### Crystals of space group Pmma and their calculated volume per atom, lattice parameter c and degree of spin polarisation near the Fermi level

The volume per atom, lattice parameter c and degree of spin polarisation near the Fermi level of 7 crystals of space group Pmma were calculated with PBE, using VASP, and are collected in the table.

| crystal | volume per atom (Å³) | c (Å) | degree of spin polarisation (%) |
|---|---|---|---|
| CuRh | 13.28 | 4.556 | 13.98 |
| Co2CuGe2 | 12.99 | 6.688 | 11.36 |
| TiCu | 14.38 | 4.725 | 4.32 |
| Co2SiGe | 12.20 | 4.892 | 68.88 |
| TiAu | 17.10 | 4.943 | 26.54 |
| MnCo2Ni | 11.01 | 4.998 | 6.60 |
| TiFeH2 | 7.79 | 4.345 | 13.06 |

The lowest degree of spin polarisation near the Fermi level in the table is that of TiCu (4.32 %), and the highest degree of spin polarisation near the Fermi level is that of Co2SiGe (68.88 %). Sorting the crystals by degree of spin polarisation near the Fermi level does not produce any clear ordering in lattice parameter c.